# Elastic constant C11, density, elastic constant C12 and Young's modulus across crystals that contain nickel

Below are calculated elastic constant C11, density, elastic constant C12 and Young's modulus for 10 crystals that contain nickel. Method: PET-OMat-S, program: UPET 0.3.1.

```
crystal	structure	C11 (GPa)	density (g/cm³)	C12 (GPa)	Young's modulus (GPa)
Ni2PdPt	P4mm	307.0	13.181	135.6	193.20
Co2Ni9Pt	P4/mmm	273.5	10.350	157.0	238.44
Ni3Ag4Rh	R3m	223.9	10.055	109.3	126.78
MnFeNi6	Fm-3m	256.8	8.618	149.7	238.10
CoNiTe2	R-3m	112.7	8.376	60.5	52.22
CoNi2Cu	I-4m2	243.3	9.033	160.1	202.89
CoNi7	Fm-3m	272.5	9.052	155.8	245.71
Li2GaNi3	R-3m	162.0	5.490	62.5	123.62
Ti2Ni3S2	R-3m	181.6	5.882	86.9	134.39
Mn4Co3Ni	P4/mmm	236.1	7.994	123.6	212.92
```

There is a rough trend. A higher density usually comes with a higher elastic constant C11. This does not hold for Ni3Ag4Rh and MnFeNi6, though: the density of Ni3Ag4Rh is higher (10.055 g/cm³ compared with 8.618 g/cm³), yet its elastic constant C11 is lower than that of MnFeNi6 (223.9 GPa compared with 256.8 GPa). A further exception: CoNiTe2 has a higher density than Ti2Ni3S2 (8.376 g/cm³ and 5.882 g/cm³), and still its elastic constant C11 of 112.7 GPa is lower than the 181.6 GPa of Ti2Ni3S2. The highest density belongs to Ni2PdPt (13.181 g/cm³), the lowest to Li2GaNi3 (5.490 g/cm³).